Using CP2K 2026.2, the net spin moment per atom and density of states near the Fermi level of 6 crystals that contain nitrogen were calculated with LDA. The results are set out in the table below. The crystal structures had been relaxed beforehand with another method, PBEsol. The column for mean atomic mass is included for comparison. It is fixed by the formula rather than obtained from the calculations.

```
crystal	structure	net moment per atom (μB)	mean atomic mass (u)	DOS within 0.2 eV of the Fermi level (states/eV per atom)
Fe2Mo2N	P4/mmm	0.2	64	0.948
Co8GeN	P-42m	0.9	56	1.083
MnCu3N	P4/mmm	0.6	52	0.396
Zr2VN3	Immm	0.2	46	0.526
Zr2Ti2VN5	Imm2	0.0	40	0.522
Mg4VN4	P-43m	0.1	23	0.337
```

On the whole, the net spin moment per atom is larger where the mean atomic mass is higher, though the tendency is not without exceptions. The tendency has exceptions. One is Fe2Mo2N, which has a higher mean atomic mass than MnCu3N (64 u against 52 u) but a net spin moment per atom of 0.2 μB, smaller than the 0.6 μB of MnCu3N.